# Calculated minimum direct gap, mean nearest-neighbour distance and surface energy for films that contain zinc

The table lists minimum direct gap, mean nearest-neighbour distance and surface energy for 12 films that contain zinc. All values were calculated with PBE in SIESTA 5.4.2.

| crystal | crystal structure | film | minimum direct gap (eV) | mean nearest-neighbour distance (Å) | surface energy (J/m²) |
|---|---|---|---|---|---|
| MgZn2O3(001) | Immm | 18.0 Å | 0.858 | 2.1146 | 1.8 |
| Zn2SeS(11-20) | P3m1 | 7.9 Å | 2.499 | 2.3657 | 0.3 |
| ZnCdSeS(11-20) | P3m1 | 6.2 Å | 2.255 | 2.4141 | 0.4 |
| MgZn4S5(11-20) | R3m | 3.9 Å | 3.451 | 2.3043 | 0.4 |
| ZnSiP2(11-20) | R3m | 3.8 Å | 1.498 | 2.2319 | 0.5 |
| MgZnHgS3(11-20) | P3m1 | 4.0 Å | 2.694 | 2.3383 | 0.3 |
| ZnSnO3(100) | C2/m | 12.6 Å | 0.467 | 1.9915 | 0.7 |
| ZnS(110) | zinc blende | 15.4 Å | 2.410 | 2.3457 | 0.5 |
| ZnO(10-10) | wurtzite | 5.7 Å | 1.604 | 1.9068 | 1.0 |
| CdZnS2(11-20) | R3m | 5.9 Å | 2.205 | 2.3800 | 0.5 |
| BaZn2As2(101) | I4/mmm | 3.9 Å | 0.890 | 2.6520 | 0.6 |
| ZnTe(110) | zinc blende | 10.9 Å | 1.704 | 2.6738 | 0.3 |

The largest minimum direct gap in the table belongs to MgZn4S5(11-20). The smallest belongs to ZnSnO3(100). As a rule, a larger minimum direct gap comes with a lower surface energy. The rule is not strict.

The tendency does not hold for ZnS(110) and ZnTe(110). The minimum direct gap is 2.410 eV for ZnS(110) and 1.704 eV for ZnTe(110). The surface energy is 0.5 J/m² for ZnS(110) and 0.3 J/m² for ZnTe(110), so higher for ZnS(110). The mean minimum direct gap is 2.586 eV for the 6 crystals that contain sulfur, and 1.170 eV for the others.